**Computed values for crystals of space group P3m1: maximum atomic spin moments**

I calculated the maximum atomic spin moments of 10 crystals of space group P3m1 with r2SCAN, using VASP 6.6.1, and put the results in the table below. The structures were relaxed beforehand with PBE+U, not with the method used for these values. The mean atomic mass isn't a calculated result. It follows directly from the formula.

```
crystal      mean atomic mass (u)  max. spin moment of an atom (μB)
MnHg4O5                      93.7                              4.44
LuCr3CuO8                    40.2                              2.51
MnZn7O8                      40.0                              4.46
Zn7Co2NiO10                  39.7                              2.63
YMn3AgO8                     37.7                              2.92
YV3AgO8                      36.7                              1.05
YCr3CuO8                     33.6                              2.48
NaYMn3O8                     31.1                              2.91
LiYCr3O8                     29.2                              2.19
LiYV3O8                      29.0                              1.01
```

As a rough trend, the entries with a higher mean atomic mass also have a larger maximum atomic spin moment. It doesn't hold for every pair. For LuCr3CuO8 I get a mean atomic mass of 40.2 u and a maximum atomic spin moment of 2.51 μB, for YMn3AgO8 a mean atomic mass of 37.7 u and a maximum atomic spin moment of 2.92 μB, so LuCr3CuO8 has the higher mean atomic mass but its maximum atomic spin moment is smaller. The maximum atomic spin moment ranges from 1.01 μB for LiYV3O8 up to 4.46 μB for MnZn7O8. I find almost equal mean atomic mass values for MnZn7O8 and Zn7Co2NiO10, 40.0 u and 39.7 u, but a clear gap in the maximum atomic spin moment, 4.46 μB against 2.63 μB.